Below you will find 10 single layers with their ionisation energy and effective hole mass, all of them computed with vdW-DF-cx in SIESTA 5.4.2.

```
crystal  ionisation energy (eV)  hole mass (mₑ)
CdCl2                      7.92             1.1
ZrNCl                      6.70             2.4
ZrSn2S6                    6.66             0.3
ZrHf2S6                    6.41             0.2
TlF                        5.60             1.0
ScHO2                      5.57             0.8
InTe                       5.42             2.8
MoTe2                      4.98             0.7
InF                        4.87             1.0
CsF                        4.84             1.4
```

The ionisation energy does not follow the effective hole mass in any obvious pattern here. The effective hole mass ranges from 0.2 mₑ for ZrHf2S6 to 2.8 mₑ for InTe.